Below are band gap, effective electron mass and effective hole mass of 7 crystals that contain potassium. None of the values is measured. They were computed in FLEUR with WC. Structure relaxation used a different method: PBE. The formula determines the mean atomic mass. No calculation was involved.

| crystal | structure | band gap (eV) | mean atomic mass (u) | electron mass (mₑ) | hole mass (mₑ) |
|---|---|---|---|---|---|
| K2LiSb | Cmcm | 0.78 | 51.7 | 0.152 | 1.51 |
| K2CuSb | Cmcm | 1.08 | 65.9 | 0.417 | 1.30 |
| K2AgSb | Cmcm | 1.13 | 77.0 | 0.416 | 1.30 |
| K8SeO3 | Pm-3m | 1.38 | 36.6 | 0.360 | 4.33 |
| CsKICl | R3m | 3.79 | 83.6 | 0.386 | 1.66 |
| K2NaCl3 | I4/mmm | 4.82 | 34.6 | 0.445 | 1.93 |
| KBH4 | F-43m | 6.15 | 9.0 | 0.680 | 1.60 |

The effective electron mass spans from 0.152 mₑ for K2LiSb to 0.680 mₑ for KBH4. The effective electron mass and the band gap tend to rise together. Crystals with a larger effective electron mass mostly have a larger band gap.

The trend fails for K2CuSb and K8SeO3. By effective electron mass, K2CuSb is ahead: 0.417 mₑ against 0.360 mₑ. By band gap, the result is smaller for K2CuSb: 1.08 eV against 1.38 eV. Mean effective electron mass: 0.328 mₑ for the 3 crystals that contain antimony, 0.468 mₑ for all others.